Calculated maximum zone-centre phonon frequency without LO shift, density of states near the Fermi level and minimum optical phonon frequency for crystals of three elements

Calculated values of maximum zone-centre phonon frequency without LO shift, density of states near the Fermi level and minimum optical phonon frequency for 6 crystals of three elements follow. Method: PBEsol, program: the unnamed code. The column of mean atomic mass was taken from the formulas, not computed.

| crystal | structure | max. phonon at Γ, no LO shift (cm⁻¹) | DOS within 0.2 eV of the Fermi level (states/eV per atom) | mean atomic mass (u) | min. optical phonon at Γ (cm⁻¹) |
|---|---|---|---|---|---|
| Ca3GaO | Pm-3m | 297.2 | 0.737 | 41 | 105.8 |
| Ta2VN3 | P-62m | 714.5 | 0.203 | 76 | 192.3 |
| LaMnAs | P4/nmm | 278.1 | 0.708 | 90 | 89.5 |
| Hf2TaSi2 | P4/mbm | 454.2 | 0.375 | 119 | 99.3 |
| Pt5Si3Ge2 | P4/mmm | 323.4 | 0.388 | 120 | −39.7 |
| TaW2Mo3 | P4/mmm | 262.4 | 0.483 | 139 | 95.0 |

The minimum optical phonon frequency ranges from −39.7 cm⁻¹ for Pt5Si3Ge2 to 192.3 cm⁻¹ for Ta2VN3. The mean atomic mass and the minimum optical phonon frequency tend to move in opposite directions across the table.

Compare Ta2VN3 with Ca3GaO: mean atomic mass 76 u and 41 u, minimum optical phonon frequency 192.3 cm⁻¹ and 105.8 cm⁻¹. Here the higher mean atomic mass comes with the higher minimum optical phonon frequency. With mean atomic masses of 119 u and 120 u, Hf2TaSi2 and Pt5Si3Ge2 are almost equal in mean atomic mass, while their minimum optical phonon frequencies of 99.3 cm⁻¹ and −39.7 cm⁻¹ differ clearly. For the remaining entries the mean minimum optical phonon frequency is 51.9 cm⁻¹, against 128.9 cm⁻¹ for the 3 that contain tantalum. Where the phonon table shows a negative frequency, read it as imaginary. The structure in that form is not stable.